The following table gives calculated values for 6 crystals of space group P-43m that contain nitrogen: the band gaps, obtained with LDA in SIESTA 5.4.2. All crystal structures had first been relaxed with PBEsol, and the calculations start from these. The mean atomic mass is not a result of the calculations. It follows directly from the chemical formula.

```
crystal,band gap (eV),mean atomic mass (u)
AlB3N4,3.535,14
InB3N4,3.398,25
GaAl3N4,3.368,26
ScB3N4,2.808,17
Ga3AlN4,2.494,37
Ga4PN3,0.000,44
```

The largest band gap belongs to AlB3N4, at 3.535 eV. The smallest band gap belongs to Ga4PN3, at 0.000 eV. Crystals with a higher mean atomic mass tend to have a smaller band gap, though not without exception. Not every pair follows the tendency. InB3N4 has the higher mean atomic mass (25 u, compared with 17 u for ScB3N4), yet its band gap is larger (3.398 eV, compared with 2.808 eV).